Each of the 10 aluminium-doped crystals that contain tin in the table was calculated with SevenNet-0 in SevenNet 0.13.0, and the columns give the substitution energy, distance to the site's neighbours and change in volume per atom that came out.

```
crystal	crystal structure	defect	substitution energy (eV)	mean distance to neighbours (Å)	change in volume (%)
Si5Sn3	R3m	Al-doped, cell of 32 atoms	-0.16	2.542	-1.1
Si2Ge3Sn	P3m1	Al-doped, cell of 24 atoms	-0.43	2.473	-2.0
Si3Ge2SnC2	P3m1	Al-doped, cell of 32 atoms	-0.75	2.285	1.1
SnO2	P4_2/mnm	Al-doped, cell of 24 atoms	-1.85	1.964	-2.9
Si3Sn	P3m1	Al-doped, cell of 36 atoms	-0.28	2.455	-0.9
Zn2SiSnO6	R3	Al-doped, cell of 40 atoms	-2.80	1.990	-1.6
Si3Ge4Sn	R3m	Al-doped, cell of 32 atoms	-0.12	2.490	0.7
Si2SnC3	P3m1	Al-doped, cell of 24 atoms	-1.82	2.003	-2.8
Ge5Sn3	R3	Al-doped, cell of 32 atoms	-0.03	2.611	-0.4
Mg2SiSnN4	I-4	Al-doped, cell of 32 atoms	-1.91	1.920	-2.2
```

- Al-doped Ge5Sn3 has the highest substitution energy in the table, at -0.03 eV, and Al-doped Zn2SiSnO6 has the lowest substitution energy, at -2.80 eV.
- Crystals with a higher substitution energy tend to have a larger distance to the site's neighbours as well, though this is not a strict rule.
- The tendency does not hold for Al-doped SnO2 and Al-doped Zn2SiSnO6. The substitution energy of Al-doped SnO2 is higher, -1.85 eV compared with -2.80 eV, but its distance to the site's neighbours, 1.964 Å, is smaller than that of Al-doped Zn2SiSnO6, 1.990 Å.
- Averaged over the 4 crystals that contain germanium, the substitution energy is -0.33 eV. For the remaining crystals the average is -1.47 eV.

The defect energies are for neutral defects, with atoms exchanged with the pure elements.